For 7 elemental crystals, the electron–phonon coupling constant, bulk modulus, c-axis phonon-limited resistivity at 300 K and elastic constant C33 were calculated with r2SCAN, using the unnamed code. The results are collected in the table that follows.

| crystal | electron–phonon coupling λ | bulk modulus (GPa) | c-axis phonon-limited resistivity at 300 K (μΩ cm) | C33 (GPa) |
|---|---|---|---|---|
| Ag (hcp) | 0.148 | 102.1 | 2 | 169.24 |
| Be (hcp) | 0.165 | 124.6 | 4 | 397.26 |
| Ru (hcp) | 0.480 | 339.6 | 6 | 699.65 |
| Os (hcp) | 0.438 | 430.1 | 6 | 886.03 |
| Hf (P6/mmm) | 0.374 | 111.8 | 37 | 259.22 |
| Zr (hcp) | 0.534 | 95.2 | 38 | 169.51 |
| Ti (P6/mmm) | 0.369 | 118.8 | 55 | 269.55 |

Broadly speaking, elastic constant C33 and bulk modulus increase together in this table. The tendency does not hold everywhere. For Zr, the elastic constant C33 is 169.51 GPa, above the 169.24 GPa of Ag, but the bulk modulus of Zr, 95.2 GPa, is lower than that of Ag, 102.1 GPa. The highest elastic constant C33 in the table belongs to Os (886.03 GPa), the lowest to Ag (169.24 GPa).